**Calculated work function, maximum atomic spin moment and density of states near the Fermi level for films that contain platinum**

The table lists work function, maximum atomic spin moment and density of states near the Fermi level for 11 films that contain platinum, all calculated at the PBE level with SIESTA 5.4.2. The crystal structures were relaxed beforehand with PBEsol.

```
crystal          crystal structure    film  work function (eV)  max. spin moment of an atom (μB)  DOS within 0.2 eV of the Fermi level (states/eV per atom)
FePt2Mo(110)                P4/mmm   7.7 Å                4.52                               3.1                                                      0.830
Fe2PdPt(110)                  Pmmm   4.3 Å                4.80                               3.1                                                      0.820
Ni2Pt(10-11)                 P-3m1   6.4 Å                4.71                               0.8                                                      1.587
Co2PtIr(100)                 I-4m2   7.3 Å                4.69                               1.9                                                      1.522
Ni6Pt(100)                    C2/m   5.0 Å                4.16                               0.8                                                      1.724
Fe2CoPt(110)                  Pmmm   8.5 Å                4.70                               3.0                                                      0.847
Co2Ni2Pt(11-20)                R3m   3.9 Å                4.26                               2.0                                                      1.366
CoNiPt(100)                 P4/nmm   3.9 Å                4.46                               2.0                                                      1.345
CrPtTe4(10-10)               P-3m1  13.7 Å                4.97                               3.2                                                      0.484
Fe3Pt(111)              Cu3Au type   6.4 Å                4.76                               2.9                                                      1.217
FeNi2Pd2Pt(100)                 C2   6.5 Å                5.06                               3.2                                                      1.137
```

A higher density of states near the Fermi level tends to come with a smaller maximum atomic spin moment in this set. FeNi2Pd2Pt(100) and FePt2Mo(110) go against this: FeNi2Pd2Pt(100) has the higher density of states near the Fermi level (1.137 states/eV per atom against 0.830 states/eV per atom), yet its maximum atomic spin moment is larger, 3.2 μB against 3.1 μB. At 1.724 states/eV per atom, the density of states near the Fermi level of Ni6Pt(100) is the highest in the set, while CrPtTe4(10-10) sits at the bottom with 0.484 states/eV per atom.